# Crystals that contain gallium compared by minimum direct gap and mean nearest-neighbour distance

For 15 crystals that contain gallium, we calculated the minimum direct gap and mean nearest-neighbour distance with PW91, using SIESTA 5.4.2. The results are collected in the table that follows. The mean atomic mass was not computed in the calculations but derived from the formula.

```
crystal,structure,minimum direct gap (eV),mean nearest-neighbour distance (Å),mean atomic mass (u)
Ga2HgSe4,I-4,1.0,2.503,93.70
Al2GaInSbAs3,P2_1,0.5,2.542,73.13
GaAlAs2,P3m1,0.7,2.492,61.64
GaInP2,P3m1,0.4,2.452,61.62
ZnGaTlO4,R3m,0.3,2.030,57.64
LiHf2GaO6,Pmm2,1.8,2.010,52.96
Ga3In2N5,R3m,0.1,2.024,50.88
YGaN2,R-3m,1.6,2.285,46.66
GaInO3,P6_3/mmc,1.3,2.025,46.51
ScGaN2,R-3m,2.6,2.194,35.67
ScGa3O6,Cm,2.4,1.907,35.01
AlGaO3,R-3c,2.7,1.870,28.94
AlGaO3,R3c,3.6,1.904,28.94
ScAl2GaN4,Pm,3.3,1.937,28.08
ScGa2B3N6,P3m1,2.5,1.711,25.07
```

The mean nearest-neighbour distance and the mean atomic mass are broadly linked, in that crystals with a larger mean nearest-neighbour distance mostly show a higher mean atomic mass. Compare ScGaN2 and LiHf2GaO6: the mean nearest-neighbour distance is larger for ScGaN2 (2.194 Å, against 2.010 Å), while the mean atomic mass is lower (35.67 u, against 52.96 u). The crystals Ga2HgSe4 and GaAlAs2 have nearly the same mean nearest-neighbour distance, 2.503 Å and 2.492 Å, yet their mean atomic mass differs clearly: 93.70 u against 61.64 u. Of all the crystals in the table, Al2GaInSbAs3 has the largest mean nearest-neighbour distance, at 2.542 Å, and ScGa2B3N6 has the smallest, at 1.711 Å.